# Table of formation energy and minimum direct gap: crystals that contain sulfur

This table holds calculated formation energy and minimum direct gap for 8 crystals that contain sulfur. The method is LDA, and the program is SIESTA.

```
crystal     structure  formation energy (eV/atom)  minimum direct gap (eV)
NaHS              R3m                       -0.86                    3.207
GaInSeS         P-6m2                       -0.63                    0.653
Al2S3            R-3c                       -1.31                    2.618
SiS2O6         P2_1/c                       -1.85                    5.148
BaLi2S2         P-3m1                       -1.86                    2.869
MgZn2S3            Cc                       -1.04                    2.710
HfSn3Se6S2       P3m1                       -0.68                    0.809
MgCu2SiS4       I-42m                       -0.83                    1.902
```

By and large, the crystals with the larger minimum direct gap are those with the lower formation energy. Against this tendency, the minimum direct gap of NaHS exceeds that of Al2S3 (3.207 eV against 2.618 eV), while its formation energy is higher: -0.86 eV/atom against -1.31 eV/atom. Of all entries, SiS2O6 has the largest minimum direct gap (5.148 eV) and GaInSeS the smallest (0.653 eV). Whether each of these crystals can be made is not shown by such calculations, and some are known only on paper.